Volume per atom, transverse speed of sound, elastic constant C44 and Young's modulus across crystals of space group I-4

The table below lists 8 crystals of space group I-4 with their volume per atom, transverse speed of sound, elastic constant C44 and Young's modulus, all calculated with SevenNet-0 in SevenNet 0.13.0.

\begin{tabular}{lrrrr}
\hline
crystal & volume per atom (Å³) & transverse speed of sound (km/s) & C44 (GPa) & Young's modulus (GPa) \\
\hline
ZrHfGe2O8 & 10.685 & 3.4 & 66.3 & 212 \\
Zn4SiSnO8 & 12.935 & 2.5 & 41.3 & 85 \\
Ca2WTeO8 & 13.660 & 2.0 & 18.0 & 56 \\
AlGaCdS4 & 23.546 & 2.4 & 28.1 & 49 \\
ZnAgPO4 & 14.317 & 2.0 & 24.2 & 48 \\
MgAlGaSe4 & 26.127 & 2.1 & 25.1 & 46 \\
ZnAgAsO4 & 15.583 & 1.9 & 22.2 & 45 \\
ZnAgSbO4 & 17.113 & 1.6 & 17.9 & 36 \\
\hline
\end{tabular}

Crystals with a higher elastic constant C44 mostly have a higher transverse speed of sound as well, although this is a tendency rather than a strict rule. Not every pair follows this. Although ZnAgAsO4 has a higher elastic constant C44 than Ca2WTeO8 (22.2 GPa against 18.0 GPa), its transverse speed of sound is lower (1.9 km/s against 2.0 km/s). For the 3 crystals that contain silver, the mean elastic constant C44 comes to 21.4 GPa. The remaining crystals average 35.8 GPa. The series ZnAgPO4 24.2 GPa, ZnAgAsO4 22.2 GPa, ZnAgSbO4 17.9 GPa changes only one element, taken from successive rows of one group. The elastic constant C44 drops at every step. ZrHfGe2O8 has the highest elastic constant C44 of the table, 66.3 GPa. At the other end is ZnAgSbO4, with 17.9 GPa. Whether every one of these crystals can be made is not something these calculations can answer. Some exist only as calculated structures.